For 8 tantalum-doped crystals, the distance to the site's neighbours and change in volume per atom were calculated with r2SCAN+D3(BJ) using the unnamed plane-wave code, and the results are given below.

| crystal | crystal structure | defect | mean distance to neighbours (Å) | change in volume (%) |
|---|---|---|---|---|
| HfTe2 | CdI2 type | Ta-doped, cell of 27 atoms | 2.820 | -1.91 |
| Zr2TiSe4S2 | P3m1 | Ta-doped, cell of 36 atoms | 2.595 | -1.63 |
| Hf3Te2S4 | P3m1 | Ta-doped, cell of 36 atoms | 2.510 | -1.33 |
| Ba2ZrO4 | I4/mmm | Ta-doped, cell of 35 atoms | 2.017 | -0.93 |
| InSb | zinc blende | Ta-doped, cell of 32 atoms | 2.732 | -0.46 |
| SrZrTeO6 | P312 | Ta-doped, cell of 54 atoms | 2.002 | -0.05 |
| TiSe2 | R-3m | Ta-doped, cell of 36 atoms | 2.567 | -0.02 |
| CaTiO3 | Pnma | Ta-doped, cell of 40 atoms | 1.971 | 1.34 |

Ta-doped HfTe2 had the largest distance to the site's neighbours in the table (2.820 Å), and Ta-doped CaTiO3 had the smallest distance to the site's neighbours (1.971 Å). Crystals with a larger change in volume per atom mostly had a smaller distance to the site's neighbours.

Against this tendency, the distance to the site's neighbours of Ta-doped InSb (2.732 Å) was larger than that of Ta-doped Hf3Te2S4 (2.510 Å), even though its change in volume per atom was larger (-0.46 % against -1.33 %). Another exception was found for Ta-doped TiSe2 and Ta-doped Ba2ZrO4. The change in volume per atom of Ta-doped TiSe2, -0.02 %, was larger than that of Ta-doped Ba2ZrO4, -0.93 %, but the distance to the site's neighbours of Ta-doped TiSe2, 2.567 Å, was larger than that of Ta-doped Ba2ZrO4, 2.017 Å. Averaged over the 3 crystals that contain oxygen, the distance to the site's neighbours was 1.997 Å. For the remaining crystals the mean was 2.645 Å.